Calculated maximum shift of a host atom and defect formation energy of fluorine interstitials

The maximum shift of a host atom and defect formation energy of 10 fluorine interstitials are listed below. They were computed with SevenNet 0.13.0, using SevenNet-l3i5+D3(BJ).

```
crystal  crystal structure                                                                      defect  max. shift of a host atom (Å)  defect formation energy (eV)
SrF2              fluorite                                            F interstitial, cell of 25 atoms                           0.08                           0.6
BaPbF6                R-3m  F interstitial, +1.6% biaxial strain in the (0001) plane, cell of 25 atoms                           0.92                           0.5
RbBiF6                 R-3    F interstitial, +2% biaxial strain in the (0001) plane, cell of 25 atoms                           0.94                           0.4
Si4SnC5                 Cm                                            F interstitial, cell of 31 atoms                           0.12                           0.4
ZnO            zinc blende                                            F interstitial, cell of 33 atoms                           0.15                          -0.2
InAgSe2              P-4m2                                            F interstitial, cell of 33 atoms                           0.28                          -1.4
Al2S3                 R-3c                                            F interstitial, cell of 31 atoms                           0.49                          -1.4
AgHF2                 R-3m                                            F interstitial, cell of 53 atoms                           0.67                          -1.6
Na2HgO2             I4/mmm                                            F interstitial, cell of 26 atoms                           0.15                          -2.1
Sc3GaN4              P-43m                                            F interstitial, cell of 33 atoms                           0.23                          -2.2
```

- The data give no clear trend between the defect formation energy and the maximum shift of a host atom.
- The maximum shift of a host atom of the F interstitial in RbBiF6 is 0.94 Å, the largest in the table. The maximum shift of a host atom of the F interstitial in SrF2 is 0.08 Å, the smallest.
- If only the 4 crystals that contain fluorine are counted, the mean maximum shift of a host atom is 0.65 Å. The other crystals give a mean of 0.24 Å.

Only neutral defects are considered. Atoms removed or added are exchanged with the pure elements.